### Summary of maximum atomic spin moment, density of states near the Fermi level and degree of spin polarisation near the Fermi level for crystals that contain iron

This memo collects calculated maximum atomic spin moment, density of states near the Fermi level and degree of spin polarisation near the Fermi level for 15 crystals that contain iron. The calculations were run with revTPSS in VASP. The structures used here come from an earlier relaxation with r2SCAN.

```
crystal     structure  max. spin moment of an atom (μB)  DOS within 0.2 eV of the Fermi level (states/eV per atom)  degree of spin polarisation (%)
MnFe2CoPt2     P4/mmm                             3.824                                                      0.492                               40
FeRuBi2O6          R3                             3.780                                                      0.571                               46
FeRuSb2O6          R3                             3.775                                                      0.607                               49
Sc2FeRuO6          R3                             3.733                                                      0.446                               74
MnFe2PdPt2     P4/mmm                             3.727                                                      0.652                               45
MnFe2NiPt2     P4/mmm                             3.713                                                      0.822                               55
MnFeCo2Ni4       Pmm2                             3.284                                                      0.797                               39
Fe3Pd3Pt2       P-4m2                             3.121                                                      0.820                               55
Fe3Ni3Pt2       P-4m2                             2.935                                                      0.887                               63
Fe3Co2Pt        P-3m1                             2.911                                                      1.096                               72
Fe3Co2Pd        P-3m1                             2.895                                                      1.075                               73
Fe3Co3Pt2       P-4m2                             2.893                                                      0.865                               61
Fe3Co2Ni        P-3m1                             2.817                                                      1.212                               75
Fe4Co5Ni       P4/mmm                             2.797                                                      0.722                               59
MnFe3Co2        P-3m1                             2.667                                                      0.715                                9
```

In most cases, a higher density of states near the Fermi level goes together with a smaller maximum atomic spin moment. Compare Fe3Ni3Pt2 and MnFe3Co2: the density of states near the Fermi level is higher for Fe3Ni3Pt2 (0.887 states/eV per atom as opposed to 0.715 states/eV per atom), yet the maximum atomic spin moment of Fe3Ni3Pt2 is larger, at 2.935 μB against 2.667 μB. In the comparison of Fe3Co2Pt with Fe4Co5Ni, the tendency is broken as well. The density of states near the Fermi level is 1.096 states/eV per atom for Fe3Co2Pt and 0.722 states/eV per atom for Fe4Co5Ni, so Fe3Co2Pt has the higher density of states near the Fermi level. The maximum atomic spin moment of Fe3Co2Pt is still larger, with 2.911 μB against 2.797 μB. Moving one element down its group does not change the density of states near the Fermi level in one direction here: Fe3Co2Ni 1.212 states/eV per atom, Fe3Co2Pd 1.075 states/eV per atom, Fe3Co2Pt 1.096 states/eV per atom. Averaged over the 3 crystals that contain oxygen, the density of states near the Fermi level is 0.541 states/eV per atom, compared with 0.846 states/eV per atom for the rest. Of the crystals in the table, Fe3Co2Ni has the highest density of states near the Fermi level, at 1.212 states/eV per atom, and Sc2FeRuO6 has the lowest, at 0.446 states/eV per atom. Whether all of these crystals can be made is not something these calculations can tell. Some of them are known only on paper.